This entry records volume per atom, density and density of states near the Fermi level for 15 crystals of space group P6_3/mmc. None of the values are measured: each comes from a PBEsol calculation in the unnamed plane-wave code.

| crystal | volume per atom (Å³) | density (g/cm³) | DOS within 0.2 eV of the Fermi level (states/eV per atom) |
|---|---|---|---|
| Nb2VC | 13.9 | 7.427 | 0.899 |
| Co | 10.4 | 9.419 | 0.894 |
| NaSb | 35.8 | 3.362 | 0.703 |
| Pt3Sn | 16.1 | 18.136 | 0.565 |
| SnPb3 | 29.0 | 10.604 | 0.505 |
| Ti2GeC | 13.0 | 5.760 | 0.396 |
| IrB2 | 9.4 | 12.601 | 0.391 |
| Nb2GeC | 14.1 | 7.984 | 0.386 |
| Ga2Re | 15.8 | 11.408 | 0.345 |
| AlPt2 | 14.6 | 15.828 | 0.341 |
| TiGe | 20.8 | 4.800 | 0.280 |
| Cu3Ge | 12.2 | 8.941 | 0.279 |
| Hf2InC | 17.2 | 11.661 | 0.242 |
| Al3Ir | 15.3 | 7.435 | 0.239 |
| AlAu2 | 16.3 | 14.288 | 0.228 |

As far as this table goes, knowing the density of states near the Fermi level of a crystal tells one little about its volume per atom. Of the crystals listed, NaSb has the largest volume per atom, at 35.8 Å³, whilst IrB2 has the smallest, at 9.4 Å³.